Crystals that contain tungsten and their calculated density of states near the Fermi level, formation energy and volume per atom

The following table covers 8 crystals that contain tungsten. Their density of states near the Fermi level, formation energy and volume per atom are not measured values but results of PBEsol calculations that I carried out with VASP 6.6.1.

| crystal | structure | DOS within 0.2 eV of the Fermi level (states/eV per atom) | formation energy (eV/atom) | volume per atom (Å³) |
|---|---|---|---|---|
| TaW4N5 | P-6m2 | 0.45 | −0.50 | 10.21 |
| HfWO4 | Cmmm | 0.71 | −2.60 | 11.83 |
| TaWMo2As4 | P-6m2 | 1.03 | 0.46 | 20.23 |
| W4MoAs4C | P3m1 | 0.48 | 0.08 | 14.65 |
| CoNi2W2Si4 | P3m1 | 0.32 | −0.09 | 13.81 |
| TiWPS | P-6m2 | 0.73 | −0.60 | 15.29 |
| TaW | Cmm2 | 0.72 | −0.05 | 16.56 |
| TiTaWSi6 | P2 | 0.35 | −0.57 | 13.80 |

As a tendency, the density of states near the Fermi level and the volume per atom rise together: the crystals whose density of states near the Fermi level is higher are mostly those whose volume per atom is larger. The tendency does not hold for TaW4N5 and CoNi2W2Si4. The density of states near the Fermi level is 0.45 states/eV per atom for TaW4N5 and 0.32 states/eV per atom for CoNi2W2Si4, so it is higher for TaW4N5, whereas the volume per atom of TaW4N5 (10.21 Å³) is smaller than that of CoNi2W2Si4 (13.81 Å³). TaWMo2As4 has the highest density of states near the Fermi level in the table, at 1.03 states/eV per atom, while CoNi2W2Si4 has the lowest, at 0.32 states/eV per atom. Although the density of states near the Fermi level is almost equal for HfWO4 (0.71 states/eV per atom) and TaW (0.72 states/eV per atom), the volume per atom is 11.83 Å³ for HfWO4 and 16.56 Å³ for TaW.